## Surface energy and mean nearest-neighbour distance across a set of films with (110) faces that contain tungsten

The workflow computed surface energy and mean nearest-neighbour distance for 12 films with (110) faces that contain tungsten. It used MACE-MPA-0 as the method and MACE 0.3.16 as the program. The results are collected in the following table.

| crystal | crystal structure | film | surface energy (J/m²) | mean nearest-neighbour distance (Å) |
|---|---|---|---|---|
| WAs(110) | I4_1md | 4.7 Å | 0.836 | 2.54 |
| W2Si3Ge(110) | P4mm | 4.6 Å | 1.675 | 2.55 |
| WMoN(110) | P2/m | 7.4 Å | 1.845 | 2.08 |
| HfCoW(110) | Fmmm | 6.4 Å | 2.242 | 2.53 |
| W2MoSi6(110) | Fmmm | 5.9 Å | 2.336 | 2.46 |
| TiWSi4(110) | F222 | 8.0 Å | 2.389 | 2.49 |
| TaWMo(110) | I4mm | 4.5 Å | 2.812 | 2.64 |
| FeW3(110) | Fm-3m | 8.7 Å | 2.840 | 2.62 |
| TaNbW3(110) | I4mm | 9.1 Å | 2.905 | 2.71 |
| NbW(110) | Cmme | 9.2 Å | 2.923 | 2.68 |
| W(110) | bcc | 13.4 Å | 3.264 | 2.73 |
| W2Mo3(110) | C2/m | 12.6 Å | 3.405 | 2.68 |

As a rule, the surface energy is higher in crystals whose mean nearest-neighbour distance is larger. WAs(110) and W2MoSi6(110) are an example of an exception. Although the mean nearest-neighbour distance of WAs(110) is larger, at 2.54 Å against 2.46 Å, its surface energy is lower, at 0.836 J/m² against 2.336 J/m². The largest mean nearest-neighbour distance in the table is that of W(110), 2.73 Å. The smallest is that of WMoN(110), 2.08 Å. Compare WAs(110) with HfCoW(110). Their mean nearest-neighbour distance values, 2.54 Å and 2.53 Å, are nearly the same. Their surface energy values, 0.836 J/m² and 2.242 J/m², are clearly different.